### The ionisation energy and layer spacing of sheets that contain thallium

Below you will find 8 sheets that contain thallium. Their ionisation energy and layer spacing were calculated with rev-vdW-DF2, and VASP 6.6.1 was the program used.

| crystal | form | ionisation energy (eV) | layer spacing (Å) |
|---|---|---|---|
| TlI | 4 layers | 5.235 | 6.467 |
| Tl4O3 | 2 layers | 4.726 | 10.413 |
| Tl2O | 3 layers | 4.909 | 6.417 |
| AlTlBr4 | 2 layers | 6.652 | 5.680 |
| Ti2Tl2AsPSe10 | 2 layers | 5.808 | 5.739 |
| Al2InTlBr8 | 2 layers | 6.367 | 5.728 |
| TlAuI4 | 2 layers | 5.962 | 6.470 |
| TlF | 2 layers | 5.826 | 6.216 |

Among these crystals, AlTlBr4 has the highest ionisation energy (6.652 eV). The lowest value, 4.726 eV, is found for Tl4O3. As a general pattern, the ionisation energy tends to be lower where the layer spacing is larger. Some crystals may not follow it.

Exceptions do occur, such as TlAuI4 compared with Tl2O. With 6.470 Å against 6.417 Å, TlAuI4 has the larger layer spacing, but its ionisation energy (5.962 eV) is higher than that of Tl2O (4.909 eV). Compare Tl2O and TlAuI4: their layer spacing is nearly the same (6.417 Å and 6.470 Å), but their ionisation energy differs clearly (4.909 eV and 5.962 eV).